Calculations with PBE in GPAW gave the formation energy, volume per atom and density of 10 crystals that contain ruthenium, which are collected in the table below.

```json
[
  {"crystal": "YRu3SiSn", "structure": "P-6m2", "formation energy (eV/atom)": -0.32, "volume per atom (Å³)": 18.06, "density (g/cm³)": 8.3},
  {"crystal": "Co2CuRu", "structure": "P-6m2", "formation energy (eV/atom)": 0.17, "volume per atom (Å³)": 12.04, "density (g/cm³)": 9.7},
  {"crystal": "Ag3Ru", "structure": "Cu3Au type", "formation energy (eV/atom)": 0.56, "volume per atom (Å³)": 16.79, "density (g/cm³)": 10.5},
  {"crystal": "Ru3PbO8", "structure": "Cmmm", "formation energy (eV/atom)": -0.95, "volume per atom (Å³)": 11.65, "density (g/cm³)": 7.6},
  {"crystal": "Sr2TiRuS6", "structure": "I4/m", "formation energy (eV/atom)": -1.20, "volume per atom (Å³)": 20.47, "density (g/cm³)": 4.2},
  {"crystal": "SrRuO3", "structure": "cubic perovskite", "formation energy (eV/atom)": -1.75, "volume per atom (Å³)": 12.49, "density (g/cm³)": 6.3},
  {"crystal": "TiTaRu4", "structure": "F-43m", "formation energy (eV/atom)": -0.10, "volume per atom (Å³)": 15.43, "density (g/cm³)": 11.4},
  {"crystal": "Mn3Fe2RuAs3", "structure": "Amm2", "formation energy (eV/atom)": -0.17, "volume per atom (Å³)": 13.70, "density (g/cm³)": 8.1},
  {"crystal": "RuSi", "structure": "rock salt", "formation energy (eV/atom)": 0.03, "volume per atom (Å³)": 14.61, "density (g/cm³)": 7.3},
  {"crystal": "HfRuC", "structure": "P-62m", "formation energy (eV/atom)": -0.31, "volume per atom (Å³)": 12.54, "density (g/cm³)": 12.9}
]
```

The volume per atom ranged from 11.65 Å³ for Ru3PbO8 to 20.47 Å³ for Sr2TiRuS6. The volume per atom and the density did not appear to be related in any clear way for these crystals. The density was obtained as the mean atomic mass divided by the volume per atom. With the mass in u and the volume in Å³, multiplying by 1.6605 gave the density in g/cm³. With almost the same volume per atom (12.49 Å³ against 12.54 Å³), SrRuO3 and HfRuC still differed markedly in density (6.3 g/cm³ against 12.9 g/cm³).